Results for films that contain tellurium: surface energy, electron affinity and ionisation energy

This table holds calculated surface energy, electron affinity and ionisation energy for 10 films that contain tellurium, obtained with PBEsol in PySCF 2.15.1.

| crystal | crystal structure | film | surface energy (J/m²) | electron affinity (eV) | ionisation energy (eV) |
|---|---|---|---|---|---|
| BaTe(110) | rock salt | 14.8 Å | 0.6 | 2.19 | 3.429 |
| HgTe(11-20) | wurtzite | 4.6 Å | 0.1 | 3.05 | 5.148 |
| Cd5Te4Se(11-20) | R3m | 4.5 Å | 0.2 | 3.30 | 5.410 |
| Eu2TeSe(110) | P4/mmm | 6.2 Å | 0.3 | 3.53 | 3.709 |
| InAuTe2(11-20) | P3m1 | 4.5 Å | 0.2 | 3.58 | 4.993 |
| AgInTe2(11-20) | P3m1 | 4.6 Å | 0.2 | 3.66 | 5.340 |
| Sn5Te4Se(11-20) | R-3m | 8.8 Å | 0.3 | 4.05 | 4.475 |
| GeSnTeS(11-20) | R3m | 6.2 Å | 0.4 | 4.10 | 4.458 |
| Ge2TeS(010) | Cm | 6.0 Å | 0.5 | 4.11 | 4.718 |
| Ge2Sb2Te5(110) | P-1 | 10.1 Å | 0.2 | 4.50 | 4.694 |

Where the ionisation energy was higher, the surface energy was usually lower. This did not hold for Ge2TeS(010) and Eu2TeSe(110). Ge2TeS(010) had a higher ionisation energy (4.718 eV, against 3.709 eV for Eu2TeSe(110)), and yet its surface energy was higher: 0.5 J/m² against 0.3 J/m². A close match in ionisation energy between Ge2TeS(010) and Ge2Sb2Te5(110), 4.718 eV and 4.694 eV, did not carry over to the surface energy, which was 0.5 J/m² and 0.2 J/m². Of all entries, the ionisation energy was highest for Cd5Te4Se(11-20) (5.410 eV) and lowest for BaTe(110) (3.429 eV).